This covers 19 crystals of the Cu3Au type. The mean nearest-neighbour distance and elastic constant C11 in the table were all obtained from PBEsol calculations in VASP 6.6.1.

| crystal | mean nearest-neighbour distance (Å) | C11 (GPa) |
|---|---|---|
| Ru3W | 2.700 | 508.57 |
| Co3W | 2.510 | 467.37 |
| TaRh3 | 2.720 | 463.75 |
| NiPt3 | 2.703 | 369.68 |
| PdMo3 | 2.769 | 344.79 |
| Pt3Ge | 2.768 | 299.76 |
| ThPt3 | 2.956 | 280.16 |
| Fe3Ni | 2.463 | 247.81 |
| NbCd3 | 2.994 | 163.44 |
| TaAg3 | 2.894 | 145.64 |
| MgZr3 | 3.126 | 127.11 |
| TaGa3 | 2.812 | 120.17 |
| LaGa3 | 3.108 | 117.24 |
| LuIn3 | 3.201 | 98.27 |
| In3Pd | 3.077 | 94.96 |
| Mg3Pd | 2.940 | 83.82 |
| Mg3Sn | 3.143 | 83.19 |
| Zn3Sb | 2.937 | 65.73 |
| Mg3Sb | 3.161 | 63.18 |

There is a general tendency for the mean nearest-neighbour distance to be smaller where the elastic constant C11 is higher, with some exceptions. MgZr3 doesn't fit that tendency. Its elastic constant C11 is higher than that of Zn3Sb (127.11 GPa against 65.73 GPa), yet its mean nearest-neighbour distance is larger (3.126 Å against 2.937 Å). A further case is TaRh3 versus Fe3Ni: with 463.75 GPa against 247.81 GPa, TaRh3 has a higher elastic constant C11, but with 2.720 Å against 2.463 Å, its mean nearest-neighbour distance is larger.